Mean nearest-neighbour distance and surface energy: results for films that contain silicon

For 11 films that contain silicon, we calculated mean nearest-neighbour distance and surface energy with SevenNet-l3i5 in SevenNet. The results are in the table.

| crystal | crystal structure | film | mean nearest-neighbour distance (Å) | surface energy (J/m²) |
|---|---|---|---|---|
| Si2GeSnC2(100) | Imm2 | 7.8 Å | 2.0277 | 1.266 |
| NiSi(001) | Pnma | 5.6 Å | 2.2806 | 1.754 |
| Ni2PtSi6(11-20) | P-3m1 | 3.9 Å | 2.3219 | 1.161 |
| HfNi2Si2(100) | I4/mmm | 7.4 Å | 2.3658 | 1.679 |
| TiTaSi4(110) | F222 | 6.2 Å | 2.5051 | 2.290 |
| HfVSi4(010) | Amm2 | 5.4 Å | 2.5156 | 2.000 |
| HfTiSi2(010) | Pmc2_1 | 10.2 Å | 2.5182 | 2.124 |
| CePt2Si2(100) | P4/nmm | 4.2 Å | 2.5534 | 1.235 |
| HfTaSi(010) | Ima2 | 12.6 Å | 2.6111 | 2.361 |
| TiSi(100) | Cmmm | 3.6 Å | 2.6735 | 1.493 |
| TaWSi4(010) | Cmmm | 8.0 Å | 2.6775 | 1.464 |

There is no clear trend between mean nearest-neighbour distance and surface energy among these crystals.